## The volume per atom, formation energy and maximum atomic spin moment of crystals that contain cobalt

Each of the 8 crystals that contain cobalt below appears with its volume per atom, formation energy and maximum atomic spin moment. The values come from calculations with PBE+U in VASP 6.6.1.

```
crystal              volume per atom (Å³)  formation energy (eV/atom)  max. spin moment of an atom (μB)
Li2NbCo3O8 (P6_3mc)                  9.65                      -1.992                              0.00
LiCo3Ru4O12 (Im-3)                  10.39                      -1.424                              2.36
CoAgAuO2 (C2/c)                     17.20                      -0.616                              2.67
CaCoGeO4 (Pnma)                     13.26                      -2.357                              2.73
Cr2CoO5 (P2_1)                      11.68                      -1.735                              2.95
MnCoP2O7 (C2)                       11.47                      -2.423                              4.66
EuFeCo4 (Immm)                      14.64                       0.086                              6.74
Gd3Co2Sn7 (P-1)                     23.56                      -0.449                              6.94
```

On the whole, the maximum atomic spin moment grows with the volume per atom: where the volume per atom is larger, the maximum atomic spin moment is mostly larger too. Compare CoAgAuO2 with MnCoP2O7: the volume per atom of CoAgAuO2, 17.20 Å³, exceeds that of MnCoP2O7, 11.47 Å³, yet the maximum atomic spin moment of CoAgAuO2, 2.67 μB, is smaller than the 4.66 μB of MnCoP2O7. Gd3Co2Sn7 has the largest volume per atom in the table, 23.56 Å³, and Li2NbCo3O8 the smallest, 9.65 Å³.